Calculations with CHGNet 0.3.0 in the chgnet package supplied the volume per atom and density shown below for 10 crystals that contain hydrogen. The mean atomic mass is not a calculated result but follows directly from the formula.

| crystal | volume per atom (Å³) | mean atomic mass (u) | density (g/cm³) |
|---|---|---|---|
| SrGaSnH (P3m1) | 22.56 | 69 | 5.10 |
| KNaH2 (P4/mmm) | 18.96 | 16 | 1.40 |
| AlTlH4 (I4/mcm) | 11.70 | 39 | 5.57 |
| AlPbH2O2F3 (P-1) | 11.47 | 36 | 5.23 |
| MgH2 (rutile) | 10.18 | 9 | 1.43 |
| Li4HN (I4_1/a) | 9.73 | 7 | 1.22 |
| GdH3O3 (P6_3/m) | 9.26 | 30 | 5.33 |
| FeHO2 (Pnma) | 8.94 | 22 | 4.12 |
| CuH (wurtzite) | 8.06 | 32 | 6.65 |
| TaH2 (fluorite) | 7.83 | 61 | 12.94 |

The density is highest for TaH2 and lowest for Li4HN, the two values being 12.94 g/cm³ and 1.22 g/cm³. As a rule, though not without exceptions, the crystals whose mean atomic mass is higher also have the higher density. One exception is SrGaSnH: its mean atomic mass of 69 u is higher than the 32 u of CuH, but its density, 5.10 g/cm³, is lower than that of CuH, 6.65 g/cm³. Its atoms taking up more room (22.56 Å³ per atom against 8.06 Å³), SrGaSnH is less dense than CuH in spite of being made of heavier atoms. Because density is mean atomic mass divided by volume per atom, the difference in volume decides the matter.